All values in this table were calculated with SevenNet-0, using SevenNet 0.13.0. It covers the surface energy and mean nearest-neighbour distance of 11 films with (110) faces.

| crystal | crystal structure | film | surface energy (J/m²) | mean nearest-neighbour distance (Å) |
|---|---|---|---|---|
| YHg(110) | CsCl type | 10.4 Å | 0.62 | 3.1874 |
| Ga2FePt(110) | P4/mmm | 8.4 Å | 0.88 | 2.5597 |
| GaAgSe2(110) | I-42d | 6.3 Å | 0.25 | 2.4442 |
| CrFeCoGe(110) | F-43m | 8.0 Å | 1.67 | 2.3840 |
| SiO2(110) | rutile | 6.0 Å | 0.93 | 1.7111 |
| Sc4AlN5(110) | I4/mmm | 6.6 Å | 1.02 | 2.1257 |
| Li2GaIr(110) | F-43m | 4.2 Å | 0.79 | 2.4635 |
| MnNiAs(110) | half-Heusler | 8.0 Å | 1.15 | 2.3928 |
| InSb(110) | zinc blende | 7.0 Å | 0.32 | 2.8321 |
| Cs2PtBr6(110) | Fm-3m | 11.3 Å | 0.08 | 2.7997 |
| Al3Cu(110) | P4/mmm | 3.9 Å | 0.89 | 2.5857 |

Crystals with a higher surface energy generally had a smaller mean nearest-neighbour distance. The trend did not hold for Al3Cu(110) compared with GaAgSe2(110). Although Al3Cu(110) had the higher surface energy (0.89 J/m² versus 0.25 J/m²), its mean nearest-neighbour distance (2.5857 Å) was larger than that of GaAgSe2(110) (2.4442 Å). The mean nearest-neighbour distance ranged from 1.7111 Å for SiO2(110) to 3.1874 Å for YHg(110).